The table lists the maximum gap near the Fermi level and maximum atomic spin moment of 10 point defects in crystals that contain lanthanum, all calculated with HSE06 in the unnamed code. The geometries were taken from an earlier relaxation with r2SCAN, a method different from the one used here.

```
crystal    crystal structure                               defect  max. gap near the Fermi level (eV)  max. spin moment of an atom (μB)
LiLa2FeO6                R-3  Fe-on-La antisite, cell of 40 atoms                               2.511                              4.17
Ba2LaRuO6                P-1           Mn-doped, cell of 40 atoms                               0.698                              2.84
La2MgMnO6                R-3           Ca-doped, cell of 40 atoms                               3.712                              2.72
LaClO                 P4/nmm            S-doped, cell of 48 atoms                               3.339                              0.70
LaAlO3                  R-3c                             12.5% Pb                               2.799                              0.24
Ba2LaNbO6               I4/m  Ba-on-La antisite, cell of 40 atoms                               4.128                              0.22
LaNbO4                I4_1/a           Ge-doped, cell of 48 atoms                               5.129                              0.20
LaYO3                    R32           Sr-doped, cell of 30 atoms                               5.206                              0.18
La2O3                  P-3m1           Pb-doped, cell of 45 atoms                               3.207                              0.17
LaY3O6                  P3m1           Zr-doped, cell of 40 atoms                               5.108                              0.15
```

The maximum gap near the Fermi level ranges from 0.698 eV for Mn-doped Ba2LaRuO6 up to 5.206 eV for Sr-doped LaYO3. The maximum atomic spin moment and the maximum gap near the Fermi level largely run against each other: a larger maximum atomic spin moment usually comes with a smaller maximum gap near the Fermi level. The Ba-on-La antisite in Ba2LaNbO6 and Pb-doped La2O3 provide a counterexample. The maximum atomic spin moment of the Ba-on-La antisite in Ba2LaNbO6 is larger (0.22 μB against 0.17 μB), but the maximum gap near the Fermi level of the Ba-on-La antisite in Ba2LaNbO6 is larger (4.128 eV against 3.207 eV). Ca-doped La2MgMnO6 and LaAlO3 with 12.5% Pb also go against the tendency. With 2.72 μB for Ca-doped La2MgMnO6 and 0.24 μB for LaAlO3 with 12.5% Pb, Ca-doped La2MgMnO6 has the larger maximum atomic spin moment, and yet its maximum gap near the Fermi level of 3.712 eV is larger than that of LaAlO3 with 12.5% Pb at 2.799 eV.